The table gives maximum gap near the Fermi level and defect formation energy for 6 lithium interstitials, calculated with PBE in VASP 6.6.1.

```
crystal,crystal structure,defect,max. gap near the Fermi level (eV),defect formation energy (eV)
Si3Sn,P-4m2,"Li interstitial, +1.6% biaxial strain in the (001) plane, cell of 33 atoms",0.341,-0.025
Li16Nb2N8O,R-3,"Li interstitial, cell of 28 atoms",3.183,2.433
LiC,Immm,"Li interstitial, cell of 33 atoms",3.167,0.517
Si3N4,I-43d,"Li interstitial, cell of 29 atoms",3.628,4.341
ZnCr2O4,I4_1/amd,"Li interstitial, cell of 29 atoms",1.205,1.228
AlInP2,R3m,"Li interstitial, cell of 29 atoms",1.388,0.279
```

The defect formation energy and the maximum gap near the Fermi level broadly rise together in this table. One exception: the Li interstitial in ZnCr2O4 has a higher defect formation energy than the Li interstitial in LiC, 1.228 eV against 0.517 eV, but a smaller maximum gap near the Fermi level, 1.205 eV against 3.167 eV. At the top of the range in maximum gap near the Fermi level stands the Li interstitial in Si3N4, with 3.628 eV. At the bottom stands the Li interstitial in Si3Sn, with 0.341 eV. Only neutral defects are considered. Atoms added or removed are exchanged with the pure elements.